### Lattice parameter a and density of crystals of space group P-6m2 that contain selenium

For 10 crystals of space group P-6m2 that contain selenium, lattice parameter a and density were calculated with PET-OMAD-S+D3(BJ) using UPET and are tabulated below. The mean atomic mass requires no calculation, only the formula.

| crystal | a (Å) | density (g/cm³) | mean atomic mass (u) |
|---|---|---|---|
| Al2SeS | 3.598 | 3.14 | 41.25 |
| YHSe | 3.747 | 6.08 | 56.30 |
| NaNbSeS | 3.393 | 5.28 | 56.73 |
| Mo2Se3S | 3.200 | 7.07 | 76.81 |
| NaTaSeS | 3.376 | 7.38 | 78.74 |
| WMoSe2S2 | 3.172 | 7.95 | 83.64 |
| WSeS | 3.175 | 9.26 | 98.29 |
| WMoSe4 | 3.234 | 8.79 | 99.28 |
| Lu2GaInSe6 | 4.348 | 6.59 | 100.83 |
| W2Se3S | 3.205 | 9.67 | 106.11 |

On the whole, the lattice parameter a is smaller where the density is higher. Compared with WMoSe2S2, W2Se3S has the higher density (9.67 g/cm³ against 7.95 g/cm³), yet its lattice parameter a of 3.205 Å is larger than the 3.172 Å of WMoSe2S2.

Averaged over the 7 crystals that contain sulfur, the lattice parameter a is 3.303 Å. Over the others it is 3.776 Å. The lattice parameter a ranges from 3.172 Å for WMoSe2S2 to 4.348 Å for Lu2GaInSe6. The calculations leave open whether every crystal here can be made. Some exist only on paper.